This table holds calculated surface energy and mean nearest-neighbour distance for 10 films that contain selenium. The calculations used CHGNet 0.3.0 as implemented in the chgnet package.

```
crystal            crystal structure    film  surface energy (J/m²)  mean nearest-neighbour distance (Å)
Cs2Se(001)                      Pnma   5.3 Å                  0.015                                 3.50
PdSe2(010)                      Pa-3   9.5 Å                  0.046                                 2.49
SnSe(110)                  rock salt   4.2 Å                  0.098                                 2.79
SnPbTeSe(11-20)                  R3m   8.8 Å                  0.122                                 2.85
TlCuSe2(110)                   I-42d   8.3 Å                  0.143                                 2.45
PbSe(110)                  rock salt   6.6 Å                  0.205                                 3.01
GaCuSe2(110)                   I-42d   4.0 Å                  0.224                                 2.35
Zn2BeTeSe2(11-20)               P3m1   4.0 Å                  0.234                                 2.31
Zn2SeS(11-20)                    R3m   3.9 Å                  0.250                                 2.31
ZnSe(10-10)                 wurtzite  14.0 Å                  0.276                                 2.45
```

A larger mean nearest-neighbour distance mostly goes with a lower surface energy in this table. PbSe(110) runs against this: its mean nearest-neighbour distance is larger than that of PdSe2(010) (3.01 Å against 2.49 Å), yet its surface energy is higher (0.205 J/m² against 0.046 J/m²).

Likewise, ZnSe(10-10) has a larger mean nearest-neighbour distance than Zn2BeTeSe2(11-20) (2.45 Å, 2.31 Å), and still its surface energy of 0.276 J/m² is higher than the 0.234 J/m² found for Zn2BeTeSe2(11-20). For PdSe2(010) and ZnSe(10-10) the mean nearest-neighbour distance agrees closely (2.49 Å, 2.45 Å), while the surface energy differs clearly (0.046 J/m², 0.276 J/m²).